Crystals that contain aluminium: bulk modulus, longitudinal speed of sound and shear modulus

Using SevenNet-0 as implemented in SevenNet 0.13.0, we obtain the bulk modulus, longitudinal speed of sound and shear modulus of 14 crystals that contain aluminium, shown in the table.

| crystal | structure | bulk modulus (GPa) | longitudinal speed of sound (km/s) | shear modulus (GPa) |
|---|---|---|---|---|
| Al2Ga3Sb4As | Cm | 46.46 | 3.845 | 18.15 |
| ScAlBi2O6 | R3 | 102.38 | 4.699 | 50.45 |
| Al3NiAg | P3m1 | 111.43 | 5.297 | 25.88 |
| AlInCo2Cu2 | P3m1 | 131.60 | 4.919 | 41.30 |
| ScAlCu2O4 | P-3m1 | 139.73 | 6.620 | 49.96 |
| Al2Fe5 | R-3m | 140.86 | 5.655 | 52.68 |
| YbYAl2O6 | P-3m1 | 144.99 | 6.143 | 51.44 |
| Zn2AlIn3O8 | R-3m | 145.28 | 6.035 | 55.56 |
| AlGa2In3N6 | Cm | 150.17 | 6.285 | 66.38 |
| Ba2NbAlO6 | Fm-3m | 153.27 | 6.490 | 80.36 |
| Mg2Al3InO8 | Cm | 162.34 | 7.764 | 63.97 |
| La3TiAl2O9 | P-3m1 | 175.14 | 6.501 | 70.65 |
| ScAl3O6 | R32 | 214.08 | 9.581 | 105.08 |
| Al2Co5 | R-3m | 217.62 | 6.331 | 54.52 |

In most cases, the crystal with the higher bulk modulus also has the higher longitudinal speed of sound. The tendency does not hold for AlGa2In3N6 and ScAlCu2O4. With a bulk modulus of 150.17 GPa, AlGa2In3N6 exceeds ScAlCu2O4 (139.73 GPa) in this respect, but its longitudinal speed of sound of 6.285 km/s is lower than that of ScAlCu2O4, which is 6.620 km/s. For the 8 crystals that contain oxygen, we find a mean longitudinal speed of sound of 6.729 km/s. The remaining crystals average 5.389 km/s.